The table lists the work function and density of states near the Fermi level of 10 films that contain tantalum, calculated with revPBE in SIESTA. All calculations use structures previously relaxed with PBE.

| crystal | crystal structure | film | work function (eV) | DOS within 0.2 eV of the Fermi level (states/eV per atom) |
|---|---|---|---|---|
| TiTa2C3(10-10) | P-3m1 | 10.9 Å | 3.957 | 0.300 |
| Ta2VC3(10-10) | P-3m1 | 8.1 Å | 3.760 | 0.402 |
| HfTaWSi6(001) | – | 13 Å, Hf at the surface | 3.063 | 0.422 |
| TaIrSi2(100) | Pmn2_1 | 10.3 Å | 4.264 | 0.431 |
| TaNbWSi6(001) | – | 13 Å, Nb at the surface | 3.732 | 0.533 |
| TaVWSi6(001) | – | 13 Å, V at the surface | 4.101 | 0.554 |
| Ta2WSi6(001) | – | 13 Å, Ta at the surface | 3.867 | 0.571 |
| ZrTaW2Si4(010) | – | 10 Å, Ta at the surface | 3.715 | 0.863 |
| Ta2Co(101) | I4/mcm | 9.7 Å | 3.673 | 1.074 |
| TaNbMo3(11-20) | R3m | 4.5 Å | 4.028 | 1.279 |

Sorting by the density of states near the Fermi level leaves the work function without a clear pattern.